Calculated values of degrees of spin polarisation near the Fermi level for 7 crystals of two elements follow. Method: WC. Program: Quantum ESPRESSO. The structures used here are those relaxed with r2SCAN. The mean atomic mass is taken from the formula, not from any calculation.

| crystal | structure | mean atomic mass (u) | degree of spin polarisation (%) |
|---|---|---|---|
| VO2 | P4_2/mnm | 27.6 | 91.5 |
| NiO | rock salt | 37.3 | 7.2 |
| MoO2 | P4_2/mnm | 42.6 | 36.6 |
| Co5Pd | P-3m1 | 66.8 | 71.7 |
| InFe | P6/mmm | 85.3 | 47.6 |
| FeSn | P6/mmm | 87.3 | 19.2 |
| FeSb | P6/mmm | 88.8 | 39.7 |

The degree of spin polarisation near the Fermi level is highest for VO2 and lowest for NiO, at 91.5 % and 7.2 %. The mean atomic mass shows no clear dependence on the degree of spin polarisation near the Fermi level in these data.